For 18 crystals that contain arsenic, I ran PET-OMAD-S calculations in UPET 0.3.1 and collected the shear moduli in the table below. The mean atomic mass is given by the composition, so it does not come out of the calculations.

```
crystal              mean atomic mass (u)  shear modulus (GPa)
HgAs2 (I4_122)                      116.8                 16.9
In4BSb4As (R3m)                     103.2                 20.8
In4As3P (R3m)                        89.4                 26.7
VInCd2As4 (I-4)                      86.3                 12.9
In2AsP (Imm2)                        83.9                 31.0
Ga2In3As4P (Imm2)                    81.5                 29.0
AlGa3Sb2As2 (Cmm2)                   78.7                 32.5
Ga3In3SbAs2P3 (Cm)                   76.5                 28.3
Ga2In2As3N (Fmm2)                    76.0                 35.6
Al3Ga5Sb3As5 (P3m1)                  73.1                 31.3
Ga3As2N (P3m1)                       62.2                 36.2
Ca2As5P (Cm)                         60.7                 28.3
In3B3As2P4 (Cm)                      54.2                 42.9
Ga6AsP5 (Cm)                         54.0                 44.0
B4SbAs3 (P-43m)                      48.7                 95.1
Al5InAs3P3 (P1)                      47.3                 36.0
B12Bi2SbAs3P6 (Pm)                   45.0                 95.8
Al7As3P4 (Cm)                        38.4                 39.4
```

There is a tendency for the mean atomic mass to be lower where the shear modulus is higher. AlGa3Sb2As2 has a higher shear modulus than Ca2As5P (32.5 GPa vs. 28.3 GPa), yet the mean atomic mass of AlGa3Sb2As2 is higher: 78.7 u vs. 60.7 u. In3B3As2P4 and Al5InAs3P3 are another exception: In3B3As2P4 has the higher shear modulus (42.9 GPa against 36.0 GPa), yet its mean atomic mass is higher, at 54.2 u compared with 47.3 u for Al5InAs3P3. The 4 crystals that contain boron have a mean shear modulus of 63.6 GPa, against 30.6 GPa for the rest. Of all entries, B12Bi2SbAs3P6 has the highest shear modulus (95.8 GPa), while the shear modulus of VInCd2As4 is lowest (12.9 GPa).